The table below lists the change in volume per atom and distance to the site's neighbours of 7 tin-doped crystals, as calculated with r2SCAN in VASP.

\begin{tabular}{lrrrr}
\hline
crystal & crystal structure & defect & change in volume (\%) & mean distance to neighbours (Å) \\
\hline
Ga2InBAs4 & Pm & Sn-doped, cell of 32 atoms & 2.0 & 2.6834 \\
Al4SbAs3 & P-43m & Sn-doped, cell of 32 atoms & 0.2 & 2.5934 \\
Sc3InN4 & I4/mmm & Sn-doped, cell of 32 atoms & -0.4 & 2.2426 \\
ScAlIn2O6 & R3 & Sn-doped, cell of 40 atoms & 3.5 & 2.0913 \\
Sc4InN5 & I4/m & Sn-doped, cell of 40 atoms & -0.4 & 2.2439 \\
ScInN2 & P-3m1 & Sn-doped, cell of 36 atoms & -0.1 & 2.2305 \\
Zr2N & P4\_2/mnm & Sn-doped, cell of 24 atoms & 0.6 & 2.5402 \\
\hline
\end{tabular}

Of the crystals in the table, Sn-doped Ga2InBAs4 has the largest distance to the site's neighbours, at 2.6834 Å, and Sn-doped ScAlIn2O6 the smallest, at 2.0913 Å. In this table, the distance to the site's neighbours and the change in volume per atom show no clear relation to each other. Averaged over the 4 crystals that contain scandium, the distance to the site's neighbours is 2.2021 Å. For the remaining crystals the mean is 2.6057 Å.